We calculated the Debye temperature, maximum zone-centre phonon frequency without LO shift and density of states near the Fermi level of 10 crystals of space group Amm2 with PBE, using VASP. The results are given in the table.

| crystal | elastic Debye temperature (K) | max. phonon at Γ, no LO shift (cm⁻¹) | DOS within 0.2 eV of the Fermi level (states/eV per atom) |
|---|---|---|---|
| TaW2CN2 | 586 | 640 | 0.333 |
| Pd5PtSi3 | 312 | 361 | 0.209 |
| AlIn3SbP3 | 285 | 392 | 0.429 |
| Ca2ZnPt | 218 | 204 | 0.567 |
| Ta2WCN2 | 527 | 739 | 0.141 |
| NiPdGe | 294 | 269 | 0.280 |
| TiCrH | 543 | 1728 | 0.806 |
| CoNiB2 | 705 | 747 | 0.528 |
| Ba2InBi | 144 | 103 | 0.641 |
| Ta2NbCN2 | 550 | 746 | 0.239 |

The Debye temperature is highest for CoNiB2 and lowest for Ba2InBi. The maximum zone-centre phonon frequency without LO shift and the Debye temperature tend to rise together. TiCrH and TaW2CN2 go against this tendency. The maximum zone-centre phonon frequency without LO shift of TiCrH is higher (1728 cm⁻¹ against 640 cm⁻¹), yet its Debye temperature is lower (543 K against 586 K). Averaged over the 3 crystals that contain carbon, the Debye temperature is 554 K. The other crystals average 357 K.